Here we collect the band gaps of 8 crystals that contain germanium. The values come from calculations with vdW-DF-cx, run in VASP. The crystal structures had been relaxed with PBE before these calculations. The mean atomic mass is not a calculated result. It follows from the formula.

```
crystal     structure  mean atomic mass (u)  band gap (eV)
HfSiGeSnO8       Imm2                    44          1.729
SiGeO4         C222_1                    27          4.099
YAlGe            Cmcm                    63          0.000
SiGeSn2O8        Immm                    39          1.218
TaGe2          P6_222                   109          0.000
GeSn4C3         P-43m                    73          0.000
Si3Ge            C2/m                    39          0.468
YGeSn            Cmcm                    93          0.000
```

The 3 crystals that contain oxygen have a mean band gap of 2.349 eV. The others have a mean of 0.094 eV. There is an inverse trend between the band gap and the mean atomic mass. Crystals with a larger band gap mostly show a lower mean atomic mass. An exception is HfSiGeSnO8. Its band gap of 1.729 eV is larger than the 0.468 eV of Si3Ge. Its mean atomic mass of 44 u is higher than the 39 u of Si3Ge.